## Computed mean nearest-neighbour distance and surface energy in a set of films that contain molybdenum

For 11 films that contain molybdenum, the mean nearest-neighbour distance and surface energy were calculated with PET-OMAD-S, using UPET 0.3.1. The results are given in the following table.

```
crystal         crystal structure    film  mean nearest-neighbour distance (Å)  surface energy (J/m²)
ZnMoO4(110)                  P2/c   3.6 Å                                1.789                  0.615
MoN(11-20)                WC type   8.5 Å                                2.096                  2.081
WMoN2(10-10)                P-3m1   9.8 Å                                2.115                  1.964
HfMoSi(100)                  Pnma  10.4 Å                                2.551                  3.001
OsMo(11-20)               WC type   5.5 Å                                2.584                  3.131
W2Mo3(100)                   C2/m   6.5 Å                                2.587                  3.299
TiTaMo2(010)                 Imm2   8.9 Å                                2.617                  2.629
W5Mo(100)                    C2/m   4.7 Å                                2.624                  4.240
NbMo(010)                    Cmmm   9.1 Å                                2.692                  2.548
TaNbMo2(110)              Heusler   6.8 Å                                2.710                  2.817
InMo3Te3(0001)             P6_3/m   4.6 Å                                2.732                  0.867
```

The highest surface energy in the table is that of W5Mo(100), at 4.240 J/m², and the lowest is that of ZnMoO4(110), at 0.615 J/m². In this table the surface energy and the mean nearest-neighbour distance show no clear relation.